For 20 crystals that contain zirconium, the formation energy and mean nearest-neighbour distance were calculated with r2SCAN in VASP 6.6.1. The values are collected in the following table.

| crystal | structure | formation energy (eV/atom) | mean nearest-neighbour distance (Å) |
|---|---|---|---|
| ZrTiSe4 | P-4m2 | −1.08 | 2.621 |
| ZrGe5Sn4 | R3m | 0.13 | 2.603 |
| MgZrInC | P-6m2 | −0.40 | 2.495 |
| ZrNiSi2 | Pmc2_1 | −0.40 | 2.442 |
| ZrHfCo2Ni2Si4 | C2/m | −0.75 | 2.358 |
| ZrHfCo4Si4 | C2/m | −0.74 | 2.347 |
| Ba3Zr2O7 | I4/mmm | −3.53 | 2.264 |
| Zr2HfMoC4 | Cm | −0.37 | 2.260 |
| Zr2Hf3N5 | R-3m | −2.00 | 2.247 |
| ZrHfNb2N4 | Pmm2 | −1.62 | 2.232 |
| BaCaZr2O6 | Cmmm | −3.57 | 2.205 |
| Zr2As3PS12 | Pm | −0.64 | 2.163 |
| Zr2TiNbN2 | Amm2 | −1.32 | 2.152 |
| Ba3ZrTi2O9 | Cmm2 | −3.52 | 2.117 |
| CaZr2PbO6 | Pmm2 | −3.14 | 2.114 |
| PbZrO3 | R3m | −2.76 | 2.112 |
| ZrHfO4 | P4/nbm | −3.81 | 2.080 |
| Zr2NbVO8 | Cmm2 | −3.26 | 2.007 |
| ZrHfTi2O8 | P422 | −3.58 | 1.922 |
| Zr3Si3N8 | R3 | −1.34 | 1.802 |

The table shows a tendency for the formation energy to be higher in crystals whose mean nearest-neighbour distance is larger. One counterexample is BaCaZr2O6, whose mean nearest-neighbour distance of 2.205 Å is larger than that of Zr3Si3N8 (1.802 Å). Its formation energy of −3.57 eV/atom is nevertheless lower than the −1.34 eV/atom found for Zr3Si3N8. The formation energy of Zr2HfMoC4 is −0.37 eV/atom and that of Zr2Hf3N5 is −2.00 eV/atom, a clear difference, even though their mean nearest-neighbour distance is nearly equal at 2.260 Å and 2.247 Å. The mean formation energy is −3.40 eV/atom among the 8 crystals that contain oxygen and −0.88 eV/atom among the others. Of all entries, ZrGe5Sn4 shows the highest formation energy and ZrHfO4 the lowest, with values of 0.13 eV/atom and −3.81 eV/atom.